## Films that contain tin compared by mean nearest-neighbour distance and surface energy

For 6 films that contain tin, mean nearest-neighbour distance and surface energy were calculated with rigid-ion Morse, using LAMMPS. The results are collected below.

| crystal | crystal structure | film | mean nearest-neighbour distance (Å) | surface energy (J/m²) |
|---|---|---|---|---|
| GeSnO4(001) | I4_1/a | 10.7 Å | 1.821 | 0.816 |
| SnSiO4(010) | Cmmm | 9.6 Å | 1.834 | 2.019 |
| TiSnO4(100) | Pmn2_1 | 7.7 Å | 1.899 | 2.343 |
| SnO2(001) | rutile | 6.5 Å | 1.945 | 2.417 |
| ZnSnO3(001) | C2/m | 18.0 Å | 1.959 | 1.066 |
| MgSnO3(0001) | R-3 | 18.6 Å | 2.012 | 0.982 |

The surface energy ranges from 0.816 J/m² for GeSnO4(001) to 2.417 J/m² for SnO2(001). The table shows no clear relation between surface energy and mean nearest-neighbour distance.